**Table of bulk modulus, Young's modulus and formation energy for a set of crystals of space group P-1 that contain oxygen**

Using MACE with MACE-MPA-0, we computed the bulk modulus, Young's modulus and formation energy for a set of 8 crystals of space group P-1 that contain oxygen, listed in the table that follows.

\begin{tabular}{lrrr}
\hline
crystal & bulk modulus (GPa) & Young's modulus (GPa) & formation energy (eV/atom) \\
\hline
In2AsO5 & 81.65 & 104.3 & -1.5416 \\
Rb4GeO4 & 30.98 & 24.6 & -1.7142 \\
LuGaAg2O4 & 122.66 & 109.4 & -1.8877 \\
SiGe2SnO8 & 213.00 & 321.3 & -1.9848 \\
ZrGe2SnO8 & 210.58 & 287.1 & -2.0964 \\
Ca3CdC4O12 & 75.10 & 79.1 & -2.2070 \\
LaYH2O4 & 96.68 & 115.4 & -2.7729 \\
LaB2BrO4 & 66.07 & 85.7 & -2.8255 \\
\hline
\end{tabular}

Sorting by Young's modulus leaves the formation energy without a clear pattern. The formation energy spans from -2.8255 eV/atom for LaB2BrO4 up to -1.5416 eV/atom for In2AsO5.